**Calculated density of states near the Fermi level and formation energy of crystals that contain copper**

We consider 21 crystals that contain copper. Their density of states near the Fermi level and formation energy, given in the table, are results of LDA calculations carried out in GPAW.

| crystal | DOS within 0.2 eV of the Fermi level (states/eV per atom) | formation energy (eV/atom) |
|---|---|---|
| Mg2ZnCu3 (R-3m) | 0.37 | −0.19 |
| Al3Cu2Ru (P4/mmm) | 0.20 | −0.42 |
| Al5Cu (P2/m) | 0.39 | −0.03 |
| CoCu (CsCl type) | 0.80 | 0.27 |
| In5Ni4Cu (P4/m) | 0.35 | −0.13 |
| TaAlCuPt (F-43m) | 0.49 | −0.40 |
| Cu2BrN (C2) | 0.54 | 0.26 |
| Al6Cu (R-3) | 0.37 | −0.02 |
| Al2CuPt (P-6m2) | 0.33 | −0.44 |
| Cu2AuPdSn2 (I4mm) | 0.29 | −0.21 |
| NiCu4 (C2/m) | 0.43 | 0.00 |
| LaCu2Ge2 (I4/mmm) | 0.28 | −0.60 |
| Al3NiCu2 (P-3m1) | 0.20 | −0.39 |
| Cu2NCl (C2) | 0.42 | 0.16 |
| Cu2NF (P-4m2) | 0.31 | −0.28 |
| AlCuPt (half-Heusler) | 0.39 | −0.27 |
| NiCuRu2 (Cm) | 1.08 | 0.22 |
| CoCuSnBi (P3m1) | 0.58 | 0.00 |
| Al3Cu2Ir (P4/mmm) | 0.33 | −0.44 |
| CdCuO2 (P4/mmm) | 0.18 | −0.89 |
| LiAlCu2 (Heusler) | 0.27 | −0.23 |

- On the whole, crystals with a higher density of states near the Fermi level also have a higher formation energy.
- The tendency does not hold in every case. Compare TaAlCuPt and In5Ni4Cu: the former has the higher density of states near the Fermi level (0.49 states/eV per atom against 0.35 states/eV per atom), but its formation energy is lower (−0.40 eV/atom against −0.13 eV/atom).
- Consider, too, Al2CuPt and LiAlCu2. Here Al2CuPt has the higher density of states near the Fermi level, 0.33 states/eV per atom against 0.27 states/eV per atom, while its formation energy of −0.44 eV/atom is lower than that of LiAlCu2 (−0.23 eV/atom).
- Of the crystals in the table, CoCu has the highest formation energy, at 0.27 eV/atom, and CdCuO2 the lowest, at −0.89 eV/atom.